In what follows, 13 crystals that contain oxygen are compared by their volume per atom and bulk modulus, all calculated with PET-OMat-S+D3(BJ) in UPET.

```
crystal            volume per atom (Å³)  bulk modulus (GPa)
TaNb2BiO10 (P-4)                   14.2                  44
SrBiIO2 (Cmcm)                     22.7                  40
ZrTi2VO8 (Cm)                      12.7                 161
VAl3O6 (R3)                         9.1                 227
HfSO (P2_13)                       15.0                 147
Mg3ZnO4 (Pm-3m)                     9.5                 171
SnPbO2 (P4mm)                      18.4                  37
Ti3VO8 (Cm)                        12.0                 175
CdMoSiO6 (P312)                    11.4                 136
TaNbAs2O10 (Pm)                    11.7                 117
Gd2O3 (P-3m1)                      14.1                 138
K3Cr2CuO8 (P-3m1)                  14.6                  49
Li2TaSbO6 (R3)                     10.5                 146
```

Across the table, the bulk modulus is highest for VAl3O6 (227 GPa) and lowest for SnPbO2 (37 GPa). As a rule, the volume per atom tends to be smaller where the bulk modulus is higher.

An exception appears with HfSO and TaNbAs2O10. Although HfSO has the higher bulk modulus (147 GPa against 117 GPa), its volume per atom of 15.0 Å³ is larger than the 11.7 Å³ of TaNbAs2O10. On average, the bulk modulus is 188 GPa for the 3 crystals that contain vanadium, against 102 GPa for the rest.